# Calculated work function and density of states near the Fermi level of films with (001) faces that contain silicon

We calculate the work function and density of states near the Fermi level of 6 films with (001) faces that contain silicon with r2SCAN in GPAW, and the table below gives the results. A relaxation with PBE provides the crystal structures for these calculations.

| crystal | crystal structure | film | work function (eV) | DOS within 0.2 eV of the Fermi level (states/eV per atom) |
|---|---|---|---|---|
| TiSiGe(001) | C2/c | 10.9 Å | 3.963 | 0.624 |
| TiSi(001) | Pnma | 12.5 Å | 4.113 | 0.731 |
| TiVSi4(001) | P2/c | 8.1 Å | 4.171 | 0.583 |
| Mo3Si2Ge4(001) | – | 12 Å, Si at the surface | 4.517 | 0.414 |
| WSi2(001) | I4/mmm | 7.9 Å | 4.631 | 0.487 |
| Ni4Si3Ge(001) | – | 11 Å, Ge at the surface | 4.635 | 0.368 |

TiSiGe(001) gives the smallest work function we find in this table, 3.963 eV, while Ni4Si3Ge(001) gives the largest work function, 4.635 eV. Sorting the rows by work function shows that the density of states near the Fermi level mostly drops along the way, so a larger work function tends to mean a lower density of states near the Fermi level. The tendency does not hold for TiSi(001) and TiSiGe(001). Although TiSi(001) has the larger work function of the two, 4.113 eV against 3.963 eV, its density of states near the Fermi level of 0.731 states/eV per atom is higher than the 0.624 states/eV per atom of TiSiGe(001). The mean work function comes to 4.082 eV for the 3 crystals that contain titanium and to 4.594 eV for the others.